The following table gives the densities of states near the Fermi level for 11 crystals that contain niobium. These values come from PBE calculations carried out in CP2K. Structural relaxation had been carried out with PBEsol before the present calculations. Mean atomic masses are obtained from the formula and are not results of the calculations.

```
crystal,mean atomic mass (u),DOS within 0.2 eV of the Fermi level (states/eV per atom)
TaNbN (Cm),96,0.366
Ta2NbN3 (P-62m),83,0.121
TaNbCN (P-6m2),75,0.486
TiNbAl2Cu4 (Pmm2),56,0.729
BaZrNbSnO6 (F-43m),54,0.340
Nb4CN3 (Pm-3m),53,0.497
CaNb2PbO6 (P4/mmm),53,0.316
ZrNbV2Si4 (Pmm2),50,0.692
NbSi2 (P6_422),50,0.387
BaCaNb2O6 (P4/mmm),46,0.245
Sr2TiNbO6 (P4/mmm),41,0.192
```

Values of the density of states near the Fermi level lie between 0.121 states/eV per atom, for Ta2NbN3, and 0.729 states/eV per atom, for TiNbAl2Cu4. Ordering the crystals by mean atomic mass does not produce a recognizable trend in the density of states near the Fermi level. Separating the 4 crystals that contain oxygen from the rest gives a mean density of states near the Fermi level of 0.273 states/eV per atom for this group and 0.468 states/eV per atom for the remainder. Whether each of these crystals can be synthesised is not established by such calculations. Some of them exist only on paper.